Here you find 9 crystals of space group P3m1 that contain bismuth with their band gap and lattice parameter a, each calculated with optB88-vdW in CP2K. Not every crystal here is known to exist. Calculations of this kind do not show which ones can be made.

| crystal | band gap (eV) | a (Å) |
|---|---|---|
| AuBiNF | 0.583 | 3.4893 |
| AlInBiAs | 0.000 | 4.4664 |
| Ge2BiAsTe5 | 0.196 | 4.3199 |
| AgBiNF | 1.016 | 3.5334 |
| GeBi2Sb2Te7 | 0.360 | 4.4266 |
| AlGa5BiAs5 | 0.000 | 4.1504 |
| AlGaBi2 | 0.000 | 4.5556 |
| CuBiNF | 0.370 | 3.4581 |
| InCuPdBi | 0.000 | 4.2874 |

You can see a tendency for the lattice parameter a to be smaller where the band gap is larger. The tendency breaks for GeBi2Sb2Te7 and AlGa5BiAs5. With 0.360 eV against 0.000 eV, the band gap of GeBi2Sb2Te7 is larger, yet its lattice parameter a (4.4266 Å) is larger than that of AlGa5BiAs5 (4.1504 Å).

The trend also fails for AgBiNF and CuBiNF. Here AgBiNF reaches a larger band gap than CuBiNF does (1.016 eV and 0.370 eV), while the lattice parameter a of AgBiNF is larger than that of CuBiNF (3.5334 Å and 3.4581 Å). The lattice parameter a is largest for AlGaBi2, at 4.5556 Å, and smallest for CuBiNF, at 3.4581 Å. The mean lattice parameter a is 3.4936 Å for the 3 crystals that contain fluorine and 4.3677 Å for the rest. Down one group, the lattice parameter a follows no steady trend: CuBiNF 3.4581 Å, AgBiNF 3.5334 Å, AuBiNF 3.4893 Å.